This table contains 6 films that contain iridium. Their work function and mean nearest-neighbour distance were not taken from experiment but calculated with optB88-vdW in CP2K 2026.2.

```json
[
  {"crystal": "Ir3W(0001)", "crystal structure": "P6_3/mmc", "film": "6.6 Å", "work function (eV)": 5.63, "mean nearest-neighbour distance (Å)": 2.6633},
  {"crystal": "PtIrSi2(100)", "crystal structure": "–", "film": "7 Å, Ir at the surface", "work function (eV)": 5.12, "mean nearest-neighbour distance (Å)": 2.3711},
  {"crystal": "NiPt2IrSi4(100)", "crystal structure": "–", "film": "7 Å, Ni at the surface", "work function (eV)": 5.01, "mean nearest-neighbour distance (Å)": 2.3362},
  {"crystal": "Ni3IrSi4(001)", "crystal structure": "–", "film": "11 Å, Ir at the surface", "work function (eV)": 4.98, "mean nearest-neighbour distance (Å)": 2.2991},
  {"crystal": "CoPt2IrSi4(100)", "crystal structure": "–", "film": "7 Å, Co at the surface", "work function (eV)": 4.91, "mean nearest-neighbour distance (Å)": 2.3068},
  {"crystal": "YIrC2(010)", "crystal structure": "Amm2", "film": "11.6 Å", "work function (eV)": 4.30, "mean nearest-neighbour distance (Å)": 1.8465}
]
```

Of all entries, Ir3W(0001) has the largest work function, at 5.63 eV, and YIrC2(010) the smallest, at 4.30 eV. A tendency is seen for the mean nearest-neighbour distance to be larger where the work function is larger. Against this tendency, the mean nearest-neighbour distance of Ni3IrSi4(001) (2.2991 Å) is smaller than that of CoPt2IrSi4(100) (2.3068 Å), even though the work function of Ni3IrSi4(001) (4.98 eV) is larger than that of CoPt2IrSi4(100) (4.91 eV).